Calculated minimum direct gaps for crystals that contain aluminium

The table contains 13 crystals that contain aluminium together with their minimum direct gaps, which were calculated with LDA in CP2K 2026.2. The mean atomic mass followed from the formula and was therefore not one of the calculated results.

\begin{tabular}{lrr}
\hline
crystal & minimum direct gap (eV) & mean atomic mass (u) \\
\hline
AlBN2 (R-3m) & 3.611 & 16 \\
Al4GaN5 (R3m) & 3.459 & 25 \\
AlGa2N3 (Imm2) & 2.611 & 35 \\
ScAl2N3 (I-4m2) & 2.360 & 23 \\
AlSe (P6\_3mc) & 2.022 & 53 \\
Al5InAs6 (C222) & 1.534 & 58 \\
AlGa3P4 (Amm2) & 1.489 & 45 \\
Al8As5P3 (Amm2) & 1.387 & 43 \\
Al3AsP2 (Pmn2\_1) & 1.214 & 36 \\
AlGa2As2P (Imm2) & 1.132 & 58 \\
AlIn4P5 (R3m) & 0.848 & 64 \\
AlGa2BAs4 (Cm) & 0.651 & 60 \\
InAlSb2 (Pmn2\_1) & 0.484 & 96 \\
\hline
\end{tabular}

The minimum direct gap ranged from 0.484 eV for InAlSb2 to 3.611 eV for AlBN2. I found that a higher mean atomic mass usually went together with a smaller minimum direct gap. An exception to this was AlSe: its mean atomic mass (53 u) was higher than that of Al3AsP2 (36 u), but its minimum direct gap (2.022 eV) was larger than that of Al3AsP2 (1.214 eV).